# Crystals of space group P2/m: calculated maximum zone-centre phonon frequency without LO shift and lattice parameter b

The table below lists the maximum zone-centre phonon frequency without LO shift and lattice parameter b of 7 crystals of space group P2/m, all calculated with r2SCAN+rVV10 in VASP 6.6.1.

| crystal | max. phonon at Γ, no LO shift (cm⁻¹) | b (Å) |
|---|---|---|
| HfPtSe2S2 | 328 | 3.66 |
| HfPtS4 | 352 | 3.59 |
| HfSnS4 | 336 | 3.63 |
| HfTiS4 | 352 | 3.52 |
| PtSnSe2S2 | 312 | 3.70 |
| MoSnS4 | 347 | 3.46 |
| HfSnSe2S2 | 313 | 3.71 |

The 3 crystals that contain selenium have a mean maximum zone-centre phonon frequency without LO shift of 318 cm⁻¹, compared with 347 cm⁻¹ for the others. On the whole, crystals with a higher maximum zone-centre phonon frequency without LO shift tend to have a smaller lattice parameter b, although the trend is not without exceptions. HfPtS4 and MoSnS4 go against this tendency: with a maximum zone-centre phonon frequency without LO shift of 352 cm⁻¹, HfPtS4 exceeds MoSnS4 (347 cm⁻¹) in this respect, yet its lattice parameter b, 3.59 Å, is larger than that of MoSnS4, 3.46 Å.